**Values of maximum zone-centre phonon frequency without LO shift, minimum optical phonon frequency and volume per atom in crystals of space group P-6m2**

This entry gives the calculated maximum zone-centre phonon frequency without LO shift, minimum optical phonon frequency and volume per atom for 10 crystals of space group P-6m2, obtained with PET-OMat-S in UPET.

| crystal | max. phonon at Γ, no LO shift (cm⁻¹) | min. optical phonon at Γ (cm⁻¹) | volume per atom (Å³) |
|---|---|---|---|
| RuMo2N3 | 604 | -195.25 | 10.32 |
| Na2VCS | 613 | -177.43 | 20.07 |
| Ru2WN3 | 651 | -159.65 | 10.56 |
| HfAg2PbO4 | 640 | -145.59 | 17.12 |
| ZrTiMoC | 585 | -70.34 | 15.01 |
| ZrTiWC | 613 | -36.18 | 15.00 |
| TaCoN2 | 612 | -35.08 | 10.25 |
| VCo2Pd2Ge | 257 | -31.11 | 13.58 |
| Y2MgSe4 | 288 | 30.03 | 32.55 |
| CaLiSn | 334 | 60.65 | 25.30 |

The minimum optical phonon frequency and the maximum zone-centre phonon frequency without LO shift mostly run in opposite directions: a higher minimum optical phonon frequency usually comes with a lower maximum zone-centre phonon frequency without LO shift. Against the trend, the maximum zone-centre phonon frequency without LO shift of HfAg2PbO4 is higher than that of RuMo2N3, 640 cm⁻¹ against 604 cm⁻¹, although its minimum optical phonon frequency is higher, -145.59 cm⁻¹ against -195.25 cm⁻¹. Averaged over the 3 crystals that contain nitrogen, the minimum optical phonon frequency is -129.99 cm⁻¹. The remaining crystals average -52.85 cm⁻¹. The minimum optical phonon frequency ranges from -195.25 cm⁻¹ for RuMo2N3 to 60.65 cm⁻¹ for CaLiSn. When a phonon frequency in the table carries a minus sign, it represents an imaginary mode, which indicates that this form of the structure is not stable.